The band gap, mean nearest-neighbour distance, elastic constant C33 and Young's modulus of 17 crystals of three elements were calculated with r2SCAN+D3(BJ) in VASP, and the results are collected in the following table.

```
crystal   structure  band gap (eV)  mean nearest-neighbour distance (Å)  C33 (GPa)  Young's modulus (GPa)
Si2GeC        I-42d           0.73                                 2.04      233.3                  259.4
Mg2SeS        P-4m2           3.53                                 2.48       70.1                   52.0
K2GeF6        P-3m1           7.10                                 2.03       62.8                   51.8
MoTeS        P6_3mc           0.59                                 2.52       62.7                   94.2
ReTeS        P6_3mc           0.00                                 2.49       58.7                   67.9
Rb2GeF6       P-3m1           7.10                                 2.07       50.4                   45.8
SrTl2O2        R-3m           2.00                                 2.55       42.7                   51.1
BaTl2O2        R-3m           1.95                                 2.63       40.0                   39.2
ZrSeS         P-3m1           0.55                                 2.65       38.7                   60.9
Zr2Se3S       P-3m1           0.67                                 2.64       37.7                   59.0
Zr3SiS8       P-3m1           0.00                                 2.43       34.3                   61.2
Al2TeSe        P3m1           1.33                                 2.54       29.3                   41.5
AlInTe2       P-6m2           1.01                                 2.71       28.6                   35.4
GaInTe2       P-6m2           0.63                                 2.68       27.5                   34.3
La2GeCl2       R-3m           0.59                                 2.97       25.8                   38.7
GeBiTe3       P-31m           0.51                                 2.67       24.9                   31.9
SiBiTe3       P-31m           0.97                                 2.61       24.2                   31.5
```

Young's modulus and elastic constant C33 are positively correlated in this set: crystals whose Young's modulus is higher mostly have a higher elastic constant C33. One exception concerns Zr3SiS8 and Rb2GeF6. The Young's modulus is higher for Zr3SiS8 (61.2 GPa) than for Rb2GeF6 (45.8 GPa), whereas the elastic constant C33 is lower for Zr3SiS8 (34.3 GPa) than for Rb2GeF6 (50.4 GPa). The Young's modulus ranges from 31.5 GPa for SiBiTe3 to 259.4 GPa for Si2GeC. The 3 crystals that contain silicon have a mean Young's modulus of 117.4 GPa, compared with 50.3 GPa for the others.